For 10 crystals of four elements, the bulk modulus, formation energy and density were calculated with PET-OMat-S, using UPET. The results are collected in the following table.

\begin{tabular}{lrrrr}
\hline
crystal & structure & bulk modulus (GPa) & formation energy (eV/atom) & density (g/cm³) \\
\hline
Zr2GaInN4 & Cmmm & 177.80 & -0.69 & 7.18 \\
ZrHf2CN2 & Imm2 & 238.43 & -1.58 & 11.14 \\
Co4Ir2WMo & Amm2 & 267.28 & -0.17 & 14.62 \\
NiCuAuPt & Pmm2 & 171.89 & -0.05 & 15.17 \\
InTlCu2Se4 & P222\_1 & 49.90 & -0.33 & 6.09 \\
Zr3Hf2CN4 & I4mm & 236.22 & -1.66 & 9.56 \\
Ga2In4SbAs5 & C2 & 48.78 & -0.22 & 5.28 \\
Ga2B2SbP3 & Fmm2 & 95.17 & -0.03 & 4.45 \\
Fe8Co4NiPd3 & Pmm2 & 105.59 & 0.02 & 8.91 \\
TaMoSi3Ge & Amm2 & 177.41 & -0.34 & 8.24 \\
\hline
\end{tabular}

The highest bulk modulus in the table was that of Co4Ir2WMo, 267.28 GPa, and the lowest was that of Ga2In4SbAs5, 48.78 GPa. Where the density was higher, the bulk modulus was mostly higher too.

This did not hold for NiCuAuPt and Zr3Hf2CN4. The density of NiCuAuPt was higher (15.17 g/cm³ against 9.56 g/cm³), while its bulk modulus was lower (171.89 GPa against 236.22 GPa). Crystals that contain indium, of which there were 3, had a mean bulk modulus of 92.16 GPa, compared with 184.57 GPa for all others.